**Defect formation energy, maximum shift of a host atom and outward shift of the neighbours for point defects in crystals that contain silicon**

The table lists 12 point defects in crystals that contain silicon with their defect formation energy, maximum shift of a host atom and outward shift of the neighbours, calculated with PET-MAD-S 1.6 in UPET 0.3.1.

\begin{tabular}{lrrrrr}
\hline
crystal & crystal structure & defect & defect formation energy (eV) & max. shift of a host atom (Å) & mean outward shift of neighbours (Å) \\
\hline
Si2GeSn & P-4m2 & Si-on-Sn antisite, cell of 32 atoms & -0.3 & 0.183 & -0.2 \\
MoSi2 & P6\_222 & Si vacancy, cell of 26 atoms & 1.0 & 0.142 & 0.0 \\
TiWSi4 & F222 & Si vacancy (next to 9 Si, 3 Ti and 2 W), cell of 35 atoms & 1.3 & 0.130 & 0.0 \\
ZrHfSi2 & Pmn2\_1 & Si vacancy (next to 4 Hf, 2 Si and 3 Zr), cell of 31 atoms & 2.4 & 0.089 & 0.0 \\
Hf2Ti5IrSi8 & Pm & Ti vacancy (site 1 of 5), cell of 31 atoms & 2.4 & 0.165 & -0.1 \\
SiGe9 & R3m & Ge vacancy (site 2 of 9), cell of 29 atoms & 2.7 & 0.420 & -0.3 \\
Si3Ge3N8 & R-3m & Ge-on-Si antisite, cell of 28 atoms & 2.8 & 0.067 & 0.1 \\
Si5Ge & Imm2 & Ge vacancy, cell of 29 atoms & 4.0 & 0.496 & -0.3 \\
TiSiC2 & R3m & C-on-Ti antisite, cell of 64 atoms & 4.3 & 0.346 & -0.3 \\
W2MoSi6 & C222 & Si-on-W antisite, cell of 36 atoms & 4.4 & 0.063 & 0.0 \\
LaIrSi3 & I4mm & La vacancy, cell of 24 atoms & 4.4 & 0.102 & -0.1 \\
TaSi3C4 & P3m1 & C-on-Si antisite (site 1 of 3), cell of 32 atoms & 4.6 & 0.182 & -0.2 \\
\hline
\end{tabular}

The highest defect formation energy in the table is found for the C-on-Si antisite in TaSi3C4 (4.6 eV), the lowest for the Si-on-Sn antisite in Si2GeSn (-0.3 eV). No tendency linking the outward shift of the neighbours to the defect formation energy can be made out from these values.

The defects are neutral, and their energies are for atoms exchanged with the pure elements.